Table of volume per atom and density, crystals that contain nitrogen

Calculated values of volume per atom and density for 10 crystals that contain nitrogen follow. Method: MACE-MPA-0. Program: MACE. Mean atomic mass is taken from the formula, not from the calculations.

```
crystal,mean atomic mass (u),volume per atom (Å³),density (g/cm³)
Mg2SiSnN4 (Ama2),31.4,12.7,4.12
Y2Sc3AlN6 (C2/m),35.3,12.1,4.84
Al2Ga5InN8 (P-42m),39.3,11.9,5.50
ZrTiMoN3 (P3m1),46.2,10.8,7.11
AlIn2N3 (P3m1),49.8,14.2,5.80
Ca6Sb2AsN (Fm-3m),57.3,27.2,3.49
Hf2TiVN4 (Cmmm),64.0,10.6,9.99
ZrTaCN (P4/mmm),74.5,11.8,10.51
Hf3CrN4 (C2/m),80.4,11.0,12.13
Ga5Sb4N (Imm2),85.0,25.5,5.53
```

In most cases, the density is lower where the volume per atom is larger. AlIn2N3 has a larger volume per atom than Y2Sc3AlN6 (14.2 Å³ against 12.1 Å³). Its density is nevertheless higher: 5.80 g/cm³ against 4.84 g/cm³. AlIn2N3 is the denser of the two although its volume per atom is larger. The reason is the mean atomic mass: 49.8 u for AlIn2N3 against 35.3 u for Y2Sc3AlN6. Range of the volume per atom: from 10.6 Å³ for Hf2TiVN4 to 27.2 Å³ for Ca6Sb2AsN. For Al2Ga5InN8 and ZrTaCN the volume per atom agrees closely (11.9 Å³, 11.8 Å³), while the density differs clearly (5.50 g/cm³, 10.51 g/cm³).